The table below lists the work function and mean nearest-neighbour distance of 8 films with (0001) faces. All values were calculated with PBEsol in Quantum ESPRESSO 7.5.

```
crystal         crystal structure                     film  work function (eV)  mean nearest-neighbour distance (Å)
Ni(0001)                      hcp                   16.1 Å                 5.2                                 2.44
Cu(0001)                        –  14 Å, Cu at the surface                 5.0                                 2.51
In2Pt3(0001)             P6_3/mmc                   20.6 Å                 4.9                                 2.72
LiFe6Ge4(0001)               R-3m                   19.2 Å                 4.9                                 2.43
Nb3Te4(0001)               P6_3/m                    7.2 Å                 4.4                                 2.70
Ti3Ag(0001)              P6_3/mmc                    7.2 Å                 4.4                                 2.79
Ge(0001)                 P6_3/mmc                   12.4 Å                 4.1                                 2.85
Sc(0001)                      hcp                   10.2 Å                 3.5                                 3.11
```

- A larger work function usually goes together with a smaller mean nearest-neighbour distance in this table.
- The tendency does not hold for Cu(0001) and LiFe6Ge4(0001). Of the two, Cu(0001) has the larger work function, at 5.0 eV compared with 4.9 eV. Its mean nearest-neighbour distance, however, is larger: 2.51 Å compared with 2.43 Å.
- The mean nearest-neighbour distance ranges from 2.43 Å for LiFe6Ge4(0001) to 3.11 Å for Sc(0001).